## The gap between filled and empty levels, maximum shift of a host atom and outward shift of the neighbours of fluorine vacancies

Using PBEsol in GPAW 26.7.0, the gap between filled and empty levels, maximum shift of a host atom and outward shift of the neighbours were calculated for 8 fluorine vacancies, and these values make up the table below.

```
crystal,crystal structure,defect,gap between filled and empty levels (eV),max. shift of a host atom (Å),mean outward shift of neighbours (Å)
Mg3NiF8,P2/m,"F vacancy (site 3 of 4), cell of 23 atoms",0.75,0.1,0.006
Sr3CaHF7,Amm2,"F vacancy (site 4 of 5), cell of 23 atoms",0.60,0.1,0.007
BaClF,P4/nmm,"F vacancy, cell of 23 atoms",0.45,0.0,0.031
Mn3NiF8,P2/m,"F vacancy (site 3 of 4), cell of 23 atoms",0.13,0.3,-0.105
CoF2,P4_2/mnm,"F vacancy, cell of 23 atoms",0.05,0.1,-0.125
AlPbS2F,P4/mmm,"F vacancy, cell of 29 atoms",0.00,0.2,0.202
WO2F2,–,"F vacancy, sheet, cell of 19 atoms",0.00,0.4,0.305
SrBiS2F,–,"F vacancy, sheet, cell of 19 atoms",0.00,0.4,0.185
```

Crystals with a larger maximum shift of a host atom tend to have a smaller gap between filled and empty levels, although this is a general tendency and not a strict rule. The F vacancy in Mg3NiF8 does not follow this trend, however: its maximum shift of a host atom is larger than that of the F vacancy in BaClF (0.1 Å against 0.0 Å), yet its gap between filled and empty levels, 0.75 eV, is larger than the 0.45 eV of the F vacancy in BaClF.